Table of ionisation energy and band gap for films that contain silicon

For 12 films that contain silicon, the table gives ionisation energy and band gap as calculated with HSE06@PBE in GPAW. The structures were relaxed beforehand with PBE.

```json
[
  {"crystal": "Y2Si2O7(110)", "crystal structure": "–", "film": "11 Å, O at the surface", "ionisation energy (eV)": 7.63, "band gap (eV)": 5.9},
  {"crystal": "SiGeO4(110)", "crystal structure": "I4_1md", "film": "6.5 Å", "ionisation energy (eV)": 9.84, "band gap (eV)": 4.6},
  {"crystal": "SiC(10-10)", "crystal structure": "wurtzite", "film": "5.4 Å, H-capped", "ionisation energy (eV)": 5.67, "band gap (eV)": 4.5},
  {"crystal": "Si2N2O(010)", "crystal structure": "Cmc2_1", "film": "5.5 Å", "ionisation energy (eV)": 7.30, "band gap (eV)": 4.0},
  {"crystal": "MgSiN2(11-20)", "crystal structure": "P3m1", "film": "4.7 Å", "ionisation energy (eV)": 6.05, "band gap (eV)": 2.8},
  {"crystal": "Mg2ZnSi3N6(010)", "crystal structure": "Cm", "film": "13.8 Å", "ionisation energy (eV)": 5.50, "band gap (eV)": 2.5},
  {"crystal": "ZnSiN2(11-20)", "crystal structure": "P3m1", "film": "9.2 Å", "ionisation energy (eV)": 6.16, "band gap (eV)": 2.4},
  {"crystal": "Mg3Si3Se2O7(001)", "crystal structure": "–", "film": "7 Å, Se at the surface", "ionisation energy (eV)": 5.52, "band gap (eV)": 2.0},
  {"crystal": "Si2Sn(010)", "crystal structure": "Imm2", "film": "6.2 Å, H-capped", "ionisation energy (eV)": 5.16, "band gap (eV)": 1.7},
  {"crystal": "Si4F(111)", "crystal structure": "–", "film": "13 Å, H-capped, F at the surface", "ionisation energy (eV)": 6.94, "band gap (eV)": 1.5},
  {"crystal": "SiGe(001)", "crystal structure": "Pmma", "film": "16.8 Å, H-capped", "ionisation energy (eV)": 4.95, "band gap (eV)": 1.4},
  {"crystal": "Si3Pb2C5(100)", "crystal structure": "C2", "film": "7.5 Å", "ionisation energy (eV)": 3.92, "band gap (eV)": 0.6}
]
```

Crystals with a larger band gap mostly have a higher ionisation energy as well. Exceptions exist. For Mg2ZnSi3N6(010), the band gap is 2.5 eV and the ionisation energy 5.50 eV, for Si4F(111) they are 1.5 eV and 6.94 eV, so the band gap of Mg2ZnSi3N6(010) is larger while its ionisation energy is lower. SiGeO4(110) has the highest ionisation energy, 9.84 eV, and Si3Pb2C5(100) the lowest, 3.92 eV.